### Results for crystals of three elements: density of states near the Fermi level and volume per atom

The following table covers 8 crystals of three elements. It shows their calculated density of states near the Fermi level and volume per atom, obtained with PBEsol in VASP 6.6.1. The mean atomic mass follows from the formula alone. No calculation of the crystal is needed for it.

```
crystal    structure  DOS within 0.2 eV of the Fermi level (states/eV per atom)  mean atomic mass (u)  volume per atom (Å³)
Li4RhH4         I4/m                                                       0.14                    15                   8.7
LiCu2N2       I4/mmm                                                       0.22                    32                   9.3
Fe2Co3Cu3      P-4m2                                                       0.70                    60                  11.0
Ga2FeCo         P2_1                                                       0.94                    64                  12.3
GaFe6Sn       P4/mmm                                                       0.53                    65                  12.4
Mn3Fe3Sn2       P4mm                                                       0.71                    71                  13.3
ZnInPt          Imma                                                       0.33                   125                  16.8
FeAuPt2       P4/mmm                                                       0.97                   161                  14.8
```

The volume per atom and the mean atomic mass tend to move together. A crystal with a larger volume per atom usually has a higher mean atomic mass as well. The tendency does not hold everywhere. Take ZnInPt and FeAuPt2. The volume per atom of ZnInPt is 16.8 Å³ and that of FeAuPt2 is 14.8 Å³, so ZnInPt has the larger volume per atom. Even so, the mean atomic mass of ZnInPt is lower than that of FeAuPt2, 125 u compared with 161 u. The largest volume per atom in this set belongs to ZnInPt, and the smallest volume per atom belongs to Li4RhH4. Their values are 16.8 Å³ and 8.7 Å³.